### Comparison of point defects in crystals that contain oxygen by defect formation energy, maximum shift of a host atom and outward shift of the neighbours

For 13 point defects in crystals that contain oxygen, the defect formation energy, maximum shift of a host atom and outward shift of the neighbours given below were calculated with PET-OMat-S+D3(BJ) in UPET 0.3.1.

\begin{tabular}{lrrrrr}
\hline
crystal & crystal structure & defect & defect formation energy (eV) & max. shift of a host atom (Å) & mean outward shift of neighbours (Å) \\
\hline
RbLuSO & R3m & Lu vacancy, cell of 27 atoms & 8.4 & 0.58 & 0.576 \\
MgHfTa2O8 & C2 & Ta vacancy (site 1 of 2), cell of 23 atoms & 16.3 & 0.40 & 0.320 \\
ScInSi2O7 & C2 & Si vacancy, cell of 32 atoms & 15.0 & 1.12 & 0.304 \\
ZrGeO4 & Cmmm & Ge vacancy, cell of 23 atoms & 10.3 & 0.70 & 0.293 \\
ZrHfSi2O8 & I-4 & Hf-on-Si antisite (site 2 of 2), cell of 24 atoms & -1.0 & 0.27 & 0.265 \\
Zr2HfTiO8 & I-4 & Hf vacancy, cell of 47 atoms & 16.8 & 0.27 & 0.218 \\
HfZn2SnO6 & R3 & Zn vacancy (site 2 of 2), cell of 39 atoms & 5.3 & 0.19 & 0.158 \\
ZrHf3O8 & I-42m & Hf vacancy (site 1 of 2), cell of 23 atoms & 16.7 & 0.20 & 0.154 \\
Li3AlGa2O6 & C2/m & Ga-on-Li antisite (site 2 of 2), cell of 36 atoms & 5.7 & 0.14 & 0.128 \\
LiAlO2 & P4\_12\_12 & Li-on-Al antisite, cell of 32 atoms & 7.8 & 0.19 & 0.123 \\
SrTiO3 & cubic perovskite & Sr vacancy, cell of 39 atoms & 8.7 & 0.07 & 0.070 \\
CdSnO3 & R32 & Sn-on-Cd antisite, cell of 30 atoms & 0.3 & 0.23 & -0.128 \\
Mg2ZnCdO4 & Cm & Mg-on-Cd antisite, cell of 32 atoms & -3.5 & 0.21 & -0.183 \\
\hline
\end{tabular}

Crystals with a larger outward shift of the neighbours tend to have a larger maximum shift of a host atom as well. Compared with the Mg-on-Cd antisite in Mg2ZnCdO4, the Ga-on-Li antisite in Li3AlGa2O6 has a larger outward shift of the neighbours (0.128 Å against -0.183 Å) but a smaller maximum shift of a host atom (0.14 Å against 0.21 Å), contrary to the trend.

All defects are taken as neutral, with energies for atoms exchanged with the pure elements.